Computed volume per atom and density for elemental crystals

This table brings together 16 elemental crystals and reports their volume per atom and density, which we compute with BLYP in VASP.

| crystal | structure | volume per atom (Å³) | density (g/cm³) |
|---|---|---|---|
| Hf | diamond | 37.35 | 7.93 |
| Rh | I4_1/amd | 16.55 | 10.32 |
| C | hcp | 7.72 | 2.58 |
| Al | P6_3/mmc | 17.51 | 2.56 |
| P | diamond | 23.33 | 2.21 |
| Re | diamond | 23.39 | 13.22 |
| Be | P6_3/mmc | 7.92 | 1.89 |
| Ag | diamond | 32.49 | 5.51 |
| Rb | I4/mmm | 95.35 | 1.49 |
| Sn | P6_3/mmc | 30.77 | 6.41 |
| Li | R-3m | 19.86 | 0.58 |
| Sr | Pm-3n | 57.14 | 2.55 |
| Ba | I4_1/amd | 65.44 | 3.48 |
| Bi | hcp | 34.34 | 10.11 |
| Cu | diamond | 20.58 | 5.13 |
| Mg | bcc | 23.50 | 1.72 |

The density varies from crystal to crystal without any evident link to the volume per atom. Density equals the mean atomic mass divided by the volume per atom. With the mass in u and the volume in Å³, multiplying by 1.6605 gives the density in g/cm³. Of all entries, Re shows the highest density (13.22 g/cm³), while Li shows the lowest (0.58 g/cm³). With almost equal volume per atom (23.33 Å³ for P, 23.39 Å³ for Re), the two crystals still reach quite different values of density, 2.21 g/cm³ and 13.22 g/cm³.